For 8 crystals of space group C2/m, the Young's modulus, Poisson's ratio and Debye temperature were calculated with PET-OMat-S in UPET and collected in the table below.

```
crystal,Young's modulus (GPa),Poisson's ratio,elastic Debye temperature (K)
Co7Rh,224,0.273,451.16
Na2In3AgS6,58,0.303,267.74
Y2InN3,204,0.268,480.30
Ag2SnPbS4,47,0.368,196.32
Na3In2CoO6,147,0.228,486.63
Hf2TiVO8,264,0.292,562.82
Si4Sn,111,0.245,424.42
Fe3NiPt2,196,0.316,338.31
```

Where the Debye temperature was higher, the Young's modulus was mostly higher too. Not every pair followed it. Na3In2CoO6 had a higher Debye temperature than Co7Rh (486.63 K against 451.16 K), but a Young's modulus of 147 GPa, which was lower than the 224 GPa of Co7Rh. Hf2TiVO8 came out with the highest Young's modulus (264 GPa), while Ag2SnPbS4 had the lowest (47 GPa).